Crystals of space group P2 that contain aluminium compared by lattice parameter c, mean nearest-neighbour distance and lattice parameter b

For a first look at crystals of space group P2 that contain aluminium, the table shows the lattice parameter c, mean nearest-neighbour distance and lattice parameter b of 7 of them, as calculated with PBEsol in GPAW.

```
crystal     c (Å)  mean nearest-neighbour distance (Å)  b (Å)
Ti2Al5Ni    4.802                               2.6720   5.54
AlCuMo2O8   4.862                               1.8546   5.56
Ti2Al5Pt    4.862                               2.7205   5.59
AlCuMo2S8   5.792                               2.3169   6.74
AlCuMo2Se8  6.062                               2.4407   7.09
Sr2Al5Ga3   6.305                               2.7443   6.23
TaNbAl4     6.911                               2.7394   8.77
```

There is a tendency here: a larger lattice parameter c usually goes along with a larger lattice parameter b. The trend is not followed by Sr2Al5Ga3 and AlCuMo2S8. The lattice parameter c of Sr2Al5Ga3 is larger (6.305 Å, against 5.792 Å for AlCuMo2S8), while the lattice parameter b of Sr2Al5Ga3, at 6.23 Å, is smaller than the 6.74 Å of AlCuMo2S8. Of all the crystals in the table, TaNbAl4 has the largest lattice parameter c, 6.911 Å, and Ti2Al5Ni has the smallest, 4.802 Å. For AlCuMo2O8 4.862 Å, AlCuMo2S8 5.792 Å, AlCuMo2Se8 6.062 Å, where one element moves down its group and the rest stays the same, the lattice parameter c grows from each crystal to the next.